Calculated here with PBE in VASP: band gaps of 10 crystals of space group R-3, one row per crystal. For reference, the mean atomic mass is read off the formula rather than calculated.

| crystal | band gap (eV) | mean atomic mass (u) |
|---|---|---|
| Hf2SnTe6 | 0.00 | 138 |
| Si | 0.00 | 28 |
| Cs2NbSi6 | 0.00 | 59 |
| Na2MgSb2O6 | 0.00 | 37 |
| Hf2SnSe6 | 0.18 | 106 |
| HfSn2Se6 | 0.34 | 99 |
| ZrHf2Se6 | 0.50 | 102 |
| Si4Ge3 | 0.71 | 47 |
| CaPtCl6 | 1.68 | 56 |
| MgBe2I6 | 3.30 | 89 |

Across these crystals, mean atomic mass and band gap do not follow each other in any evident way.

Compared with measured band gaps, those from PBE are usually smaller.